The maximum atomic spin moment and gap between filled and empty levels of point defects in crystals that contain oxygen from calculation

Every value in the table below is a calculated one: VASP 6.6.1 was used with r2SCAN+rVV10 to obtain the maximum atomic spin moment and gap between filled and empty levels of 10 point defects in crystals that contain oxygen. Before these calculations, the structures had been relaxed with another method, PBEsol.

\begin{tabular}{lrrrr}
\hline
crystal & crystal structure & defect & max. spin moment of an atom (μB) & gap between filled and empty levels (eV) \\
\hline
MnCr2O4 & I4\_1md & P-doped, cell of 28 atoms & 4.38 & 0.28 \\
MoO3 & – & 25\% Ta, sheet & 0.63 & 0.86 \\
TiSiO4 & P321 & Ga-doped, cell of 36 atoms & 0.12 & 0.00 \\
Mg2Ti3O8 & P6\_3mc & Bi-doped, cell of 26 atoms & 0.19 & 0.00 \\
Zn2Al3GaO8 & R-3m & Zn vacancy, cell of 27 atoms & 0.43 & 0.00 \\
MnH2O2 & – & Mn vacancy, sheet, cell of 34 atoms & 4.56 & 0.67 \\
AlGaO3 & R3c & Ga vacancy, cell of 39 atoms & 0.48 & 0.02 \\
La2ZnNiO6 & R-3 & La-on-Ni antisite, cell of 40 atoms & 0.09 & 0.00 \\
MgO & rock salt & Sb-doped, cell of 32 atoms & 0.24 & 0.00 \\
GeSn3O8 & Pmmm & F interstitial, cell of 25 atoms & 0.65 & 1.71 \\
\hline
\end{tabular}

Crystals with a larger gap between filled and empty levels tend to have a larger maximum atomic spin moment as well, although the trend is not strict. Look at MoO3 with 25% Ta and P-doped MnCr2O4 to see that the rule is not strict: MoO3 with 25% Ta has a larger gap between filled and empty levels (0.86 eV against 0.28 eV), but a smaller maximum atomic spin moment (0.63 μB against 4.38 μB). The F interstitial in GeSn3O8 and the Mn vacancy in MnH2O2 likewise do not follow this pattern. With 1.71 eV, the F interstitial in GeSn3O8 has a larger gap between filled and empty levels than the Mn vacancy in MnH2O2, which has 0.67 eV, but the maximum atomic spin moment of the F interstitial in GeSn3O8 (0.65 μB) is smaller than that of the Mn vacancy in MnH2O2 (4.56 μB).